Calculated maximum shift of a host atom, maximum atomic spin moment and outward shift of the neighbours of point defects in crystals that contain nitrogen

This table contains maximum shift of a host atom, maximum atomic spin moment and outward shift of the neighbours of 9 point defects in crystals that contain nitrogen. The values come from r2SCAN calculations run in VASP.

```
crystal,crystal structure,defect,max. shift of a host atom (Å),max. spin moment of an atom (μB),mean outward shift of neighbours (Å)
GaAlN2,Cm,"N vacancy (site 3 of 6), cell of 35 atoms",0.1,0.18,-0.039
AlBN2,R3m,"N vacancy (site 1 of 4), cell of 31 atoms",0.1,0.11,-0.034
ScAl5N6,R3,"N vacancy (site 2 of 4), cell of 23 atoms",0.1,0.30,-0.029
Al5GaN6,P31m,"N vacancy (site 2 of 3), cell of 35 atoms",0.1,0.20,-0.026
InAlN2,R3m,"In vacancy, cell of 27 atoms",0.2,0.54,0.031
Ga5InN6,Cm,"Ga vacancy (site 4 of 5), cell of 23 atoms",0.2,0.57,0.179
Sr6GaN5,P6_3/mcm,"Sr vacancy, cell of 23 atoms",0.4,0.55,0.182
Al2Ga3N5,R3m,"Al vacancy (site 2 of 2), cell of 39 atoms",0.3,0.54,0.241
ScAlN2,R3m,"Al vacancy, cell of 27 atoms",0.5,0.55,0.399
```

The maximum atomic spin moment ranges from 0.11 μB for the N vacancy in AlBN2 to 0.57 μB for the Ga vacancy in Ga5InN6. The data show a tendency for maximum atomic spin moment to increase with outward shift of the neighbours: entries with a larger outward shift of the neighbours mostly have a larger maximum atomic spin moment. Compared with the Ga vacancy in Ga5InN6, the Al vacancy in Al2Ga3N5 has a larger outward shift of the neighbours (0.241 Å against 0.179 Å) but a smaller maximum atomic spin moment (0.54 μB against 0.57 μB), contrary to the tendency.